**The mean nearest-neighbour distance, Young's modulus, bulk modulus and formation energy of crystals that contain tin**

For 12 crystals that contain tin, the mean nearest-neighbour distance, Young's modulus, bulk modulus and formation energy were calculated with PBE, using CP2K. The table collects the results.

| crystal | structure | mean nearest-neighbour distance (Å) | Young's modulus (GPa) | bulk modulus (GPa) | formation energy (eV/atom) |
|---|---|---|---|---|---|
| SnPb6Te7 | R-3 | 3.2560 | 62.17 | 38.72 | -0.396 |
| LaPd2Sn | P4/mmm | 3.0752 | 54.04 | 84.00 | -0.624 |
| Sn3PbS4 | R-3m | 2.9467 | 79.72 | 53.41 | -0.444 |
| K4SnS4 | P-43m | 2.8055 | 19.12 | 15.72 | -0.947 |
| Ge3Sn3Pb4 | Imm2 | 2.7950 | 41.13 | 33.31 | 0.169 |
| ZrTiPd2Sn2 | P-4m2 | 2.7357 | 130.80 | 116.14 | -0.610 |
| CdSnAs2 | I-42d | 2.6813 | 57.33 | 46.83 | -0.133 |
| SiSn | wurtzite | 2.6336 | 92.78 | 54.03 | 0.188 |
| Ge3Sn | P-4m2 | 2.5706 | 81.96 | 50.76 | 0.051 |
| Si2GeSn | Fmm2 | 2.4767 | 81.64 | 56.82 | 0.204 |
| Hf3SnC4 | P-43m | 2.1830 | 120.85 | 140.68 | -0.037 |
| SiSnC2 | P6_3mc | 1.9610 | 286.21 | 155.39 | 0.472 |

The Young's modulus and the bulk modulus tend to rise together: a higher Young's modulus usually comes with a higher bulk modulus. Compare Ge3Sn with LaPd2Sn: a higher Young's modulus for Ge3Sn (81.96 GPa against 54.04 GPa) comes with a lower bulk modulus (50.76 GPa against 84.00 GPa). Averaged over the 3 crystals that contain lead, the bulk modulus is 41.81 GPa. For the remaining crystals it is 80.04 GPa.